## Calculated densities of states near the Fermi level for crystals that contain molybdenum

The table lists densities of states near the Fermi level for 11 crystals that contain molybdenum, calculated at the LDA (VWN) level with FLEUR. Before these calculations, all structures had been relaxed with PBEsol. The mean atomic mass is not a calculated result but follows from the formula.

<table>
<tr><th>crystal</th><th>DOS within 0.2 eV of the Fermi level (states/eV per atom)</th><th>mean atomic mass (u)</th></tr>
<tr><td>PdPt3Mo2 (Pmm2)</td><td>0.612</td><td>147.3</td></tr>
<tr><td>PtIrMo6 (Pm-3)</td><td>1.205</td><td>120.4</td></tr>
<tr><td>AgPtMo6 (Pm-3)</td><td>0.877</td><td>109.8</td></tr>
<tr><td>W3MoN4 (P3m1)</td><td>0.623</td><td>87.9</td></tr>
<tr><td>TaCo4Mo (F-43m)</td><td>1.718</td><td>85.4</td></tr>
<tr><td>Cr3Mo3Sn2 (R32)</td><td>0.817</td><td>85.2</td></tr>
<tr><td>W2Mo3N5 (P-6m2)</td><td>0.558</td><td>72.6</td></tr>
<tr><td>Cr5Mo3 (P4/mmm)</td><td>0.694</td><td>68.5</td></tr>
<tr><td>Nb3CrMoN5 (P3m1)</td><td>0.443</td><td>49.7</td></tr>
<tr><td>Ti2MoN3 (P-3m1)</td><td>0.508</td><td>39.0</td></tr>
<tr><td>Ti2MoN3 (I4/mmm)</td><td>0.502</td><td>39.0</td></tr>
</table>

A higher mean atomic mass generally goes with a higher density of states near the Fermi level across these crystals. PdPt3Mo2 and TaCo4Mo go against this tendency: PdPt3Mo2 has the higher mean atomic mass (147.3 u against 85.4 u), yet its density of states near the Fermi level is lower (0.612 states/eV per atom against 1.718 states/eV per atom). The density of states near the Fermi level of TaCo4Mo, 1.718 states/eV per atom, is the highest density of states near the Fermi level listed, while that of Nb3CrMoN5, 0.443 states/eV per atom, is the lowest density of states near the Fermi level.